# Calculated minimum direct gaps of crystals that contain oxygen

For 8 crystals that contain oxygen, we calculated the minimum direct gaps with B3LYP, using VASP. The results are collected in the table below. The crystal structures had been relaxed with PBE before these calculations. The mean atomic mass listed alongside is simply derived from each formula.

```
crystal           structure  minimum direct gap (eV)  mean atomic mass (u)
ZrTiSn2O6              P4mm                     4.00                 47.25
TiGeO3     cubic perovskite                     3.68                 33.70
LaTi2TaO8             I-4m2                     4.35                 45.30
LuNbO4                P-4m2                     3.62                 55.31
AlGaCu2O4             P-3m1                     4.42                 35.97
ZrTi3O8                  P1                     4.41                 30.23
Na2TaNbO6              P4mm                     4.13                 41.58
SiGeO4             P2_12_12                     5.05                 27.45
```

As a rule, though not a strict one, the minimum direct gap decreases as the mean atomic mass increases. One exception is given by LaTi2TaO8 and TiGeO3: the mean atomic mass is higher for LaTi2TaO8 (45.30 u) than for TiGeO3 (33.70 u), while the minimum direct gap is larger for LaTi2TaO8 (4.35 eV) than for TiGeO3 (3.68 eV). The minimum direct gap ranges from 3.62 eV for LuNbO4 to 5.05 eV for SiGeO4.